Here you find 12 crystals that contain aluminium with their formation energy and volume per atom, all calculated with PBEsol using GPAW 26.7.0.

```
crystal                formation energy (eV/atom)  volume per atom (Å³)
LaAlGa2S6 (P4/mmm)                          -0.56                 20.94
MnAlMo (I4mm)                               -0.22                 13.24
LiAl3 (I4/mmm)                              -0.08                 16.18
AlGaIn2Sb2As2 (P-4m2)                       -0.16                 28.33
AlGaAg2S4 (P222_1)                          -0.64                 20.98
Zr4Al2CN (P-3m1)                            -0.98                 16.50
Al2GaCu2 (P3m1)                             -0.13                 14.68
Al6Ni2PtRh3 (P4mm)                          -0.90                 12.98
TiAlCoCu (Pmm2)                             -0.22                 12.83
Al3NiAg (P3m1)                              -0.33                 15.34
AlCu6Sn (Pmm2)                              -0.10                 12.99
Al3B3Sb2PN3 (P31m)                          -0.41                 13.27
```

No crystal in the table has a formation energy above that of LiAl3 (-0.08 eV/atom) or below that of Zr4Al2CN (-0.98 eV/atom). The volume per atom and formation energy columns show no clear relation to each other. Whether all of these crystals can be made is not something these calculations show. Some of them exist only on paper.